Calculated volume per atom and density of elemental crystals

The following entries cover 16 elemental crystals. Their volume per atom and density are calculated values, obtained with r2SCAN-L in VASP.

| crystal | volume per atom (Å³) | density (g/cm³) |
|---|---|---|
| Ir (hcp) | 14.611 | 21.846 |
| Au (bcc) | 18.117 | 18.053 |
| Ga (I4/mmm) | 18.409 | 6.289 |
| Te (P3_121) | 36.639 | 5.783 |
| V (Pm-3n) | 13.604 | 6.218 |
| Sn (diamond) | 35.611 | 5.535 |
| C (P6_3/mmc) | 5.702 | 3.498 |
| Mo (fcc) | 16.058 | 9.922 |
| Rh (P6_3/mmc) | 14.062 | 12.152 |
| Nb (bcc) | 18.127 | 8.511 |
| Pd (bcc) | 15.391 | 11.482 |
| C (diamond) | 5.688 | 3.507 |
| In (I4/mmm) | 26.891 | 7.090 |
| Ir (fcc) | 14.540 | 21.952 |
| Ta (Pm-3n) | 18.634 | 16.125 |
| Ge (diamond) | 23.321 | 5.172 |

Within this set, knowing the volume per atom of a crystal says little about its density. For any crystal, density follows from dividing the mean atomic mass by the volume per atom. When these are given in u and Å³ respectively, a factor of 1.6605 converts the result to g/cm³. Au and Nb have almost the same volume per atom (18.117 Å³ and 18.127 Å³), but their densities differ clearly: 18.053 g/cm³ against 8.511 g/cm³. No crystal in the table exceeds the volume per atom of Te, which is 36.639 Å³, and none falls below that of C (diamond), which is 5.688 Å³.